## Bulk modulus, mean nearest-neighbour distance and shear modulus of crystals that contain titanium

We calculated bulk modulus, mean nearest-neighbour distance and shear modulus for 19 crystals that contain titanium with SevenNet-l3i5, using SevenNet, and put the results in the table below.

| crystal | structure | bulk modulus (GPa) | mean nearest-neighbour distance (Å) | shear modulus (GPa) |
|---|---|---|---|---|
| HfTiPb2O6 | P4mm | 100 | 2.0596 | 40.9 |
| BaSrHfTiO6 | F-43m | 162 | 2.1807 | 93.6 |
| TiFe2BiO6 | R3 | 131 | 2.0102 | 31.0 |
| TiNb2RuO8 | P2/m | 216 | 1.9882 | 64.2 |
| HfTiSiC | R3m | 169 | 2.3154 | 74.2 |
| TiSiN2O | Cc | 116 | 1.7195 | 42.5 |
| TiMo2SiC4 | P3m1 | 189 | 1.9511 | 28.4 |
| TiWSi2Ge2 | C2 | 170 | 2.5736 | 73.9 |
| TiSnC2 | R-3m | 226 | 2.2594 | 121.9 |
| Ti3NbAl2C2 | P-6m2 | 144 | 2.3147 | 70.4 |
| TiV3Co2Pd2Si4 | Pm | 183 | 2.3741 | 62.2 |
| TiSiSn2O8 | Immm | 198 | 1.8914 | 99.7 |
| Ti3NbSi8 | C222 | 162 | 2.5477 | 65.2 |
| NaLaTiO4 | I4mm | 135 | 2.0722 | 55.9 |
| ZrHf2TiN4 | I-4m2 | 261 | 2.2303 | 125.5 |
| TiCdCu2Se4 | I-42m | 56 | 2.4737 | 14.2 |
| LuTiB2O6 | R-3 | 160 | 1.5441 | 61.1 |
| TiNbPb2O6 | P4/mmm | 161 | 2.1625 | 70.4 |
| TiNb2CN2 | P-6m2 | 239 | 2.2358 | 107.0 |

The range of shear modulus runs from 14.2 GPa for TiCdCu2Se4 up to 125.5 GPa for ZrHf2TiN4. There's a general trend here: the higher the shear modulus, the higher the bulk modulus, more or less.

It doesn't hold for Ti3NbAl2C2 compared with TiMo2SiC4. Its shear modulus is higher (70.4 GPa against 28.4 GPa), yet its bulk modulus, at 144 GPa, is lower than that of TiMo2SiC4, at 189 GPa. If you split off the 3 crystals that contain nitrogen, their average shear modulus is 91.7 GPa, compared with 64.2 GPa for the others.